Crystals of space group P2_1/c: calculated mean nearest-neighbour distance and maximum zone-centre phonon frequency without LO shift

The table below lists the mean nearest-neighbour distance and maximum zone-centre phonon frequency without LO shift of 6 crystals of space group P2_1/c, which I calculated with PBE+D3(BJ) in the unnamed code. Mean atomic masses are taken from the formulas, not from the calculations.

```json
[
  {"crystal": "NbCl5", "mean atomic mass (u)": 45.0, "mean nearest-neighbour distance (Å)": 2.29, "max. phonon at Γ, no LO shift (cm⁻¹)": 436},
  {"crystal": "PCl5", "mean atomic mass (u)": 34.7, "mean nearest-neighbour distance (Å)": 2.08, "max. phonon at Γ, no LO shift (cm⁻¹)": 565},
  {"crystal": "CrF2", "mean atomic mass (u)": 30.0, "mean nearest-neighbour distance (Å)": 1.98, "max. phonon at Γ, no LO shift (cm⁻¹)": 484},
  {"crystal": "TaCl5", "mean atomic mass (u)": 59.7, "mean nearest-neighbour distance (Å)": 2.29, "max. phonon at Γ, no LO shift (cm⁻¹)": 410},
  {"crystal": "AsCl5", "mean atomic mass (u)": 42.0, "mean nearest-neighbour distance (Å)": 2.20, "max. phonon at Γ, no LO shift (cm⁻¹)": 400},
  {"crystal": "SiS2", "mean atomic mass (u)": 30.7, "mean nearest-neighbour distance (Å)": 2.14, "max. phonon at Γ, no LO shift (cm⁻¹)": 591}
]
```

Sorting the table by maximum zone-centre phonon frequency without LO shift puts most crystals in roughly the reverse order by mean atomic mass, so a higher maximum zone-centre phonon frequency without LO shift usually means a lower mean atomic mass. Not every crystal fits. Compared with AsCl5, NbCl5 has a higher maximum zone-centre phonon frequency without LO shift (436 cm⁻¹ versus 400 cm⁻¹) but a higher mean atomic mass (45.0 u versus 42.0 u).